### Calculated work function and mean nearest-neighbour distance for films with (110) faces

I ran LDA calculations in SIESTA 5.4.2 for 12 films with (110) faces and collected their work function and mean nearest-neighbour distance in the table below.

| crystal | crystal structure | film | work function (eV) | mean nearest-neighbour distance (Å) |
|---|---|---|---|---|
| Ca2Li(110) | – | 7 Å, Ca at the surface | 2.28 | 2.98 |
| Li(110) | – | 7 Å, Li at the surface | 2.74 | 2.82 |
| AlAuPt2(110) | – | 8 Å, Al at the surface | 5.03 | 2.67 |
| CdS(110) | rock salt | 5.7 Å | 4.91 | 2.63 |
| ZrAlRh2(110) | – | 8 Å, Zr at the surface | 3.83 | 2.56 |
| AlFeRh2(110) | – | 8 Å, Fe at the surface | 4.87 | 2.50 |
| AlNi(110) | – | 14 Å, Al at the surface | 4.81 | 2.43 |
| Zn2Ni3Ag(110) | – | 12 Å, Ag at the surface | 4.91 | 2.42 |
| Mg2Al5Ni7(110) | – | 14 Å, Mg at the surface | 3.82 | 2.42 |
| ZnNi(110) | – | 12 Å, Zn at the surface | 4.16 | 2.41 |
| LiZn2Ni3(110) | – | 12 Å, Li at the surface | 3.77 | 2.40 |
| FeCoSi4(110) | – | 8 Å, Co at the surface | 4.92 | 2.27 |

Knowing the work function of a crystal in this set tells me little about its mean nearest-neighbour distance. Ca2Li(110) has the largest mean nearest-neighbour distance in the table, at 2.98 Å, and FeCoSi4(110) the smallest mean nearest-neighbour distance, at 2.27 Å.